Calculated density of states near the Fermi level and work function of films with (010) faces

Calculated density of states near the Fermi level and work function are given below for 6 films with (010) faces. All values were obtained with PBEsol using CP2K 2026.2. All structures used here had previously been relaxed with LDA.

```
crystal,crystal structure,film,DOS within 0.2 eV of the Fermi level (states/eV per atom),work function (eV)
LiMg2Sn(010),Cm,8.1 Å,0.22,3.834
Si4Ge3C(010),Cm,5.5 Å,0.32,5.095
WMo2(010),Cmmm,19.8 Å,0.64,4.959
RbKRe4As4(010),C2/m,4.0 Å,0.98,4.138
CaSn(010),Cmcm,22.6 Å,0.47,2.553
TiSi2(010),Fddd,10.2 Å,0.52,4.836
```

The largest work function here belongs to Si4Ge3C(010) (5.095 eV), and the smallest to CaSn(010) (2.553 eV). The density of states near the Fermi level shows no obvious dependence on the work function across the table.